# Crystals of space group C2/c that contain boron: lattice parameter c, mean nearest-neighbour distance and formation energy

The lattice parameter c, mean nearest-neighbour distance and formation energy shown below were not measured but calculated, with PET-OMat-S in UPET 0.3.1, for 7 crystals of space group C2/c that contain boron.

```
crystal    c (Å)  mean nearest-neighbour distance (Å)  formation energy (eV/atom)
Na3BSe3   8.8445                                 2.40                       -0.80
Pt4B3     9.3906                                 2.11                       -0.09
Na3BS3    8.4422                                 2.26                       -0.97
Ni4B3     7.7517                                 1.98                       -0.27
Fe4B3     7.6194                                 1.96                       -0.31
Na3BSeS2  8.6081                                 2.28                       -0.91
Co4B3     7.6016                                 1.96                       -0.27
```

The mean nearest-neighbour distance and the lattice parameter c generally go up together here: where the mean nearest-neighbour distance is larger, the lattice parameter c is usually larger too. Not every pair follows the trend, however. Na3BSeS2 has a larger mean nearest-neighbour distance than Pt4B3, with 2.28 Å compared with 2.11 Å, but its lattice parameter c of 8.6081 Å is smaller than the 9.3906 Å of Pt4B3.